For 17 crystals of four elements, the maximum atomic spin moments were calculated with HSE06, using the unnamed plane-wave code. The values are collected below. Structural relaxation was done first, with PBEsol, and the calculations here were run on the resulting structures. The mean atomic mass is read off the formula, so it does not depend on the calculations.

| crystal | structure | mean atomic mass (u) | max. spin moment of an atom (μB) |
|---|---|---|---|
| LaCrBiO | P4/nmm | 103.97 | 3.788 |
| GaFe2AgTe4 | P1 | 99.96 | 3.542 |
| GaFe2AgTe4 | Fmm2 | 99.96 | 3.559 |
| CeYAg2Se4 | C2/m | 95.08 | 0.992 |
| Ce2BeAs2Te | P-6m2 | 94.45 | 0.985 |
| CaTiAsI | Pmm2 | 72.44 | 1.312 |
| Al4Co3Ni2Ru3 | P2/m | 58.78 | 1.731 |
| SrCdRuO4 | I4mm | 52.16 | 1.086 |
| SmYO2F2 | R3m | 51.54 | 4.887 |
| TiVW2O8 | Cm | 49.54 | 1.375 |
| Pr2TiCoO6 | Fm-3m | 48.46 | 2.213 |
| ZrCrCN | P4/mmm | 42.31 | 2.473 |
| HfTiV2O8 | P1 | 38.02 | 0.780 |
| Mg2CdCo3O6 | R3 | 36.15 | 2.495 |
| Ca2Ti2MnO8 | C2/m | 27.60 | 2.615 |
| LiMg6MnO8 | P4/mmm | 20.98 | 3.344 |
| FeH4Cl2O2 | C2/m | 18.09 | 3.411 |

The maximum atomic spin moment is largest for SmYO2F2 (4.887 μB) and smallest for HfTiV2O8 (0.780 μB). The maximum atomic spin moments do not follow the mean atomic masses in any clear way in these data. The mean atomic mass is almost equal for SrCdRuO4 (52.16 u) and SmYO2F2 (51.54 u), but the maximum atomic spin moment is 1.086 μB for the first and 4.887 μB for the second.